For 10 crystals of space group P-6m2 that contain bismuth, I calculated formation energy and mean nearest-neighbour distance with PBEsol in the unnamed code, and the table collects them.

\begin{tabular}{lrr}
\hline
crystal & formation energy (eV/atom) & mean nearest-neighbour distance (Å) \\
\hline
Rb3K3Bi2 & -0.362 & 3.6500 \\
K3Na3Bi2 & -0.351 & 3.3866 \\
BaBi & -0.881 & 3.3735 \\
K3Li3Bi2 & -0.301 & 3.2009 \\
K2ZnCdBi2 & -0.246 & 3.1065 \\
K3Ag3Bi2 & 0.057 & 3.0423 \\
Ni2SnBi & -0.174 & 2.5608 \\
AuBiS2 & -0.149 & 2.3967 \\
ScAlBi2O6 & -2.154 & 2.0436 \\
Sc2AlBiO6 & -2.589 & 2.0333 \\
\hline
\end{tabular}

The largest mean nearest-neighbour distance in the table belongs to Rb3K3Bi2 at 3.6500 Å, and the smallest to Sc2AlBiO6 at 2.0333 Å. Comparing formation energy with mean nearest-neighbour distance across the table, I don't see a clear pattern.